**Crystals that contain gallium: calculated minimum direct gaps**

Listed below are 14 crystals that contain gallium together with their minimum direct gaps. These values were obtained from rVV10 calculations in VASP 6.6.1. Structural relaxation was carried out in advance with r2SCAN, not with the method used for the values reported here. The mean atomic mass is included for reference. It is determined by the formula, not by the calculations.

| crystal | structure | mean atomic mass (u) | minimum direct gap (eV) |
|---|---|---|---|
| AlGa2Sb3 | Imm2 | 88.6 | 0.3 |
| Ga3AlAs4 | Amm2 | 67.0 | 0.5 |
| Al2GaIn2N5 | R3m | 42.3 | 0.7 |
| GaInCdO4 | R3m | 51.6 | 0.7 |
| Ga4AsP3 | P3m1 | 55.8 | 0.9 |
| Al2GaIn2P5 | R3m | 50.8 | 1.0 |
| Ga2InP3 | I-4m2 | 57.9 | 1.0 |
| InGaZnO4 | R3m | 44.8 | 1.2 |
| AlGa3P4 | Amm2 | 45.0 | 1.6 |
| GaCuO2 | R-3m | 41.3 | 1.7 |
| MgGaInO4 | R3m | 39.0 | 2.2 |
| ScGaO3 | Cm | 32.5 | 2.8 |
| Sc2AlGaO6 | P-6m2 | 28.3 | 3.3 |
| Ga3AsP2O12 | C2 | 29.9 | 3.9 |

The data indicate that mean atomic mass and minimum direct gap tend to move in opposite directions. A higher mean atomic mass is mostly accompanied by a smaller minimum direct gap. This does not hold for Al2GaIn2P5 and Al2GaIn2N5. The mean atomic mass is 50.8 u for Al2GaIn2P5 and 42.3 u for Al2GaIn2N5, whereas the minimum direct gap is 1.0 eV for Al2GaIn2P5 and 0.7 eV for Al2GaIn2N5, so that the minimum direct gap of Al2GaIn2P5 is larger.

The comparison of Ga2InP3 with GaInCdO4 also runs counter to the tendency, since Ga2InP3 has a higher mean atomic mass than GaInCdO4, 57.9 u against 51.6 u, but its minimum direct gap of 1.0 eV is larger than the 0.7 eV found for GaInCdO4. At 3.9 eV, the minimum direct gap of Ga3AsP2O12 is the largest in this set. That of AlGa2Sb3, at 0.3 eV, is the smallest.